For 7 crystals of space group P4_2/mmc, the band gap and formation energy were calculated with PBEsol, using SIESTA 5.4.2. The results are collected in the table that follows. The mean atomic mass in the table is not a result of the calculations. It follows directly from the chemical formula.

| crystal | band gap (eV) | mean atomic mass (u) | formation energy (eV/atom) |
|---|---|---|---|
| CuSe | 0.0 | 71 | 0.08 |
| HfCoNiSi2 | 0.0 | 70 | −0.80 |
| BaSrZrPbO6 | 1.5 | 62 | −2.63 |
| KSrHfBiO6 | 0.4 | 61 | −2.38 |
| BaSrZrHfO6 | 3.3 | 59 | −3.61 |
| CuS | 0.0 | 48 | −0.09 |
| SrLiN | 0.3 | 36 | −0.79 |

The table points to an inverse tendency: the formation energy mostly declines as the band gap grows. The trend fails for SrLiN against HfCoNiSi2: SrLiN leads in band gap (0.3 eV against 0.0 eV), but its formation energy is higher (−0.79 eV/atom against −0.80 eV/atom). Averaged over the 3 crystals that contain oxygen, the band gap is 1.7 eV. For the remainder, the average is 0.1 eV.

Calculations of this kind cannot show whether all of these crystals can actually be made, and some of them exist only on paper.